The change in volume per atom and distance to the site's neighbours of point defects in crystals that contain cobalt from calculation

For 7 point defects in crystals that contain cobalt, the change in volume per atom and distance to the site's neighbours were computed with LAMMPS using EAM. The values are collected in the table below.

```json
[
  {"crystal": "CoNiPt", "crystal structure": "P3m1", "defect": "25% Pd", "change in volume (%)": 3.46, "mean distance to neighbours (Å)": 2.63},
  {"crystal": "Co2Cu", "crystal structure": "P2/m", "defect": "12.5% Pd", "change in volume (%)": 1.40, "mean distance to neighbours (Å)": 2.56},
  {"crystal": "CoCu", "crystal structure": "R-3m", "defect": "6.25% Al", "change in volume (%)": 1.25, "mean distance to neighbours (Å)": 2.58},
  {"crystal": "Fe4CoNi3", "crystal structure": "Cmmm", "defect": "8.33% Pt", "change in volume (%)": 0.26, "mean distance to neighbours (Å)": 2.55},
  {"crystal": "Co3Ni4Pt", "crystal structure": "P4/mmm", "defect": "6.25% Cu", "change in volume (%)": 0.15, "mean distance to neighbours (Å)": 2.55},
  {"crystal": "Fe3Co", "crystal structure": "Pmma", "defect": "12.5% Ni", "change in volume (%)": 0.12, "mean distance to neighbours (Å)": 2.47},
  {"crystal": "Co", "crystal structure": "fcc", "defect": "3.7% Ni", "change in volume (%)": -0.11, "mean distance to neighbours (Å)": 2.51}
]
```

Broadly speaking, distance to the site's neighbours and change in volume per atom move together: the crystals whose distance to the site's neighbours is larger mostly show a larger change in volume per atom. Counter to this trend, the distance to the site's neighbours of CoCu with 6.25% Al (2.58 Å) is larger than that of Co2Cu with 12.5% Pd (2.56 Å), and yet the change in volume per atom of CoCu with 6.25% Al (1.25 %) is smaller than that of Co2Cu with 12.5% Pd (1.40 %). The distance to the site's neighbours ranges from 2.47 Å for Fe3Co with 12.5% Ni to 2.63 Å for CoNiPt with 25% Pd. The 3 crystals that contain nickel have a mean distance to the site's neighbours of 2.58 Å, compared with 2.53 Å for the rest.